### Crystals that contain aluminium and their calculated minimum direct gap, Debye temperature, elastic constant C12 and effective hole mass

For 12 crystals that contain aluminium, the minimum direct gap, Debye temperature, elastic constant C12 and effective hole mass were calculated with r2SCAN, using VASP 6.6.1, and the results are collected in the table.

| crystal | minimum direct gap (eV) | elastic Debye temperature (K) | C12 (GPa) | hole mass (mₑ) |
|---|---|---|---|---|
| AlBAsN (P3m1) | 0.808 | 735.4 | 76.18 | 0.306 |
| InAlSb2 (P-4m2) | 0.928 | 243.2 | 21.70 | 0.124 |
| AlSb (wurtzite) | 1.381 | 295.0 | 37.24 | 0.242 |
| AlBSbP (P3m1) | 1.395 | 486.6 | 48.27 | 0.265 |
| Al3CuAs2Se2 (P-4m2) | 1.395 | 351.9 | 31.02 | 0.498 |
| Al2AgAsSe2 (I-4m2) | 1.413 | 264.0 | 28.94 | 0.401 |
| AlGaAg2S4 (I-42m) | 1.548 | 273.3 | 63.87 | 0.538 |
| AlAgTe2 (I-42d) | 1.681 | 195.9 | 38.57 | 0.310 |
| GaAl3As4 (P-43m) | 1.683 | 388.6 | 54.92 | 0.232 |
| Al4SeC2S (I-4) | 1.866 | 624.5 | 79.37 | 0.465 |
| LaAlO3 (R-3c) | 4.457 | 546.1 | 244.71 | 1.630 |
| Al2O3 (R-3c) | 7.183 | 1050.5 | 163.32 | 1.071 |

The elastic constant C12 and the Debye temperature move mostly in the same direction: a higher elastic constant C12 usually goes with a higher Debye temperature. AlGaAg2S4 and AlBSbP go against this tendency: AlGaAg2S4 has the higher elastic constant C12 (63.87 GPa against 48.27 GPa), yet its Debye temperature is lower, 273.3 K against 486.6 K.

Likewise, the elastic constant C12 of AlAgTe2 is higher than that of Al3CuAs2Se2, with 38.57 GPa against 31.02 GPa, while the Debye temperature of AlAgTe2 is lower, at 195.9 K against 351.9 K. Averaged over the 3 crystals that contain silver, the Debye temperature is 244.4 K, and over the remaining ones it is 524.6 K. The highest Debye temperature in this set belongs to Al2O3 (1050.5 K) and the lowest to AlAgTe2 (195.9 K). The calculations describe each crystal as given, but they do not tell whether all of them can be made. Some of them exist only on paper.